## Calculated electron affinity and ionisation energy of sheets that contain tin

The following table gives the electron affinity and ionisation energy for 7 sheets that contain tin. Every entry is the result of an r2SCAN+rVV10 calculation performed with VASP. The atomic positions and cell shapes are those obtained by an earlier relaxation with rev-vdW-DF2.

| crystal | form | electron affinity (eV) | ionisation energy (eV) |
|---|---|---|---|
| GeSnPCl | single layer | 4.5 | 5.76 |
| Sn2AsBr | 2 layers | 4.7 | 5.26 |
| GeSnS2 | single layer | 3.8 | 4.96 |
| SnSb2Te4 | 2 layers | 4.3 | 4.72 |
| SnSe | 4 layers | 3.6 | 4.58 |
| SnPbO2 | 2 layers | 2.8 | 4.39 |
| SnO | 5 layers | 3.9 | 4.37 |

Looking down the table, I see that the crystals with a higher ionisation energy mostly show a larger electron affinity too. A counterexample: SnSe (ionisation energy 4.58 eV, electron affinity 3.6 eV) and SnO (ionisation energy 4.37 eV, electron affinity 3.9 eV). The ionisation energy of SnSe is higher, yet its electron affinity is smaller.